### Calculated Young's modulus and longitudinal speed of sound of crystals of space group Pmn2_1

The table lists the Young's modulus and longitudinal speed of sound of 10 crystals of space group Pmn2_1, calculated with MACE-MPA-0 in MACE.

| crystal | Young's modulus (GPa) | longitudinal speed of sound (km/s) |
|---|---|---|
| CsRbPb2Br6 | 14 | 1.992 |
| CuAg2Sn | 49 | 3.244 |
| In2PCl | 49 | 3.705 |
| Ca2SeSO6 | 71 | 5.528 |
| WSnO5 | 159 | 6.137 |
| Zr2Ni2SiGe | 205 | 6.054 |
| NiRuSi2 | 251 | 6.843 |
| Nb2AsP | 258 | 6.690 |
| HfCo2MoSi2 | 259 | 6.150 |
| OsAsP | 326 | 6.090 |

Among the crystals listed, NiRuSi2 has the highest longitudinal speed of sound (6.843 km/s) and CsRbPb2Br6 the lowest (1.992 km/s). In general, the Young's modulus is higher where the longitudinal speed of sound is higher, although the trend is not strict.

The tendency does not hold for NiRuSi2 and OsAsP. Although NiRuSi2 has a higher longitudinal speed of sound (6.843 km/s, against 6.090 km/s for OsAsP), its Young's modulus of 251 GPa is lower than the 326 GPa of OsAsP. WSnO5 (longitudinal speed of sound 6.137 km/s, Young's modulus 159 GPa) and OsAsP (longitudinal speed of sound 6.090 km/s, Young's modulus 326 GPa) are nearly matched in the first property and distinct in the second. A mean longitudinal speed of sound of 6.349 km/s is found for the 3 entries that contain silicon, as against 4.769 km/s for the others.